Here are 10 crystals of space group R3 that contain oxygen, and for each one we've got the lattice parameter a and entropy at 298 K, computed with PBEsol using VASP.

| crystal | a (Å) | entropy at 298 K (J/(K·mol of atoms)) |
|---|---|---|
| Al3GaO6 | 4.832 | 11.96 |
| Mg2SiGeO6 | 4.860 | 12.58 |
| Mg2TiSiO6 | 4.922 | 13.09 |
| AlGa3O6 | 4.948 | 15.22 |
| MgZnGe2O6 | 4.971 | 16.02 |
| Mg2TiSnO6 | 5.171 | 16.12 |
| MgCdGe2O6 | 5.061 | 17.14 |
| Li2TaNbO6 | 5.138 | 17.91 |
| NaLiNb2O6 | 5.273 | 19.65 |
| TiCd2SnO6 | 5.380 | 21.59 |

TiCd2SnO6 has the highest entropy at 298 K here, 21.59 J/(K·mol of atoms). At the other end is Al3GaO6, with 11.96 J/(K·mol of atoms). There's a general trend here: the larger the lattice parameter a, the higher the entropy at 298 K, more or less. Mg2TiSnO6 and MgCdGe2O6 don't follow the trend. The lattice parameter a of Mg2TiSnO6 is 5.171 Å, that of MgCdGe2O6 5.061 Å, yet Mg2TiSnO6 has the lower entropy at 298 K: 16.12 J/(K·mol of atoms) against 17.14 J/(K·mol of atoms).